**Crystals of space group Pmm2: mean nearest-neighbour distance, band gap and lattice parameter c**

The table lists 11 crystals of space group Pmm2 together with their mean nearest-neighbour distance, band gap and lattice parameter c, calculated with PW91 in VASP. Unlike the other columns, the mean atomic mass is obtained from the formula and not from calculation.

| crystal | mean nearest-neighbour distance (Å) | band gap (eV) | mean atomic mass (u) | c (Å) |
|---|---|---|---|---|
| ZrTiPb2O6 | 2.0454 | 2.328 | 64.95 | 4.42 |
| HfTiPb2O6 | 2.0541 | 2.330 | 73.68 | 4.28 |
| TiSnPb2O6 | 2.0648 | 1.915 | 67.70 | 4.26 |
| AlGa3SbP3 | 2.4234 | 0.471 | 56.35 | 5.66 |
| Si2GeSn | 2.4731 | 0.000 | 61.88 | 5.85 |
| AlInAsP | 2.4755 | 0.882 | 61.92 | 5.85 |
| AlTlAsP | 2.4938 | 0.000 | 84.31 | 5.94 |
| AlGa3SbAs3 | 2.5126 | 0.148 | 72.83 | 5.84 |
| YAlAsP | 2.5245 | 0.580 | 55.45 | 6.24 |
| AlGaIn2SbAs3 | 2.5786 | 0.000 | 84.11 | 6.08 |
| PtIr5W6 | 2.7413 | 0.000 | 188.27 | 4.89 |

A mean band gap of 2.191 eV is found for the 3 crystals that contain lead, and one of 0.260 eV for the rest. The mean nearest-neighbour distance and the band gap tend to move in opposite directions across the table. An exception is YAlAsP compared with Si2GeSn. Although YAlAsP has the larger mean nearest-neighbour distance, 2.5245 Å against 2.4731 Å, its band gap of 0.580 eV is larger than the 0.000 eV of Si2GeSn.